The table below lists Poisson's ratio and formation energy for 10 crystals of four elements. All values were calculated with PET-OMAD-S in UPET 0.3.1.

| crystal | Poisson's ratio | formation energy (eV/atom) |
|---|---|---|
| GaIn2AsN2 (Imm2) | 0.327 | −0.02 |
| Hf2NbCN2 (Imm2) | 0.248 | −1.48 |
| Al4GaSb4As (Cm) | 0.264 | −0.16 |
| PdPtSnSb (P3m1) | 0.354 | −0.51 |
| Cu2HgPbTe4 (I-42m) | 0.370 | −0.05 |
| TiAlWC (P6_3mc) | 0.225 | −0.51 |
| Li4AlGa3C4 (P-43m) | 0.148 | 0.05 |
| Sc2AlGaN4 (P4/mmm) | 0.208 | −1.31 |
| AlIn2AsP2 (I-4m2) | 0.300 | −0.30 |
| ScAl6GaN8 (P1) | 0.282 | −1.38 |

Here the Poisson's ratio and the formation energy appear largely unrelated. On average, the formation energy is −1.05 eV/atom for the 4 crystals that contain nitrogen and −0.25 eV/atom for the others.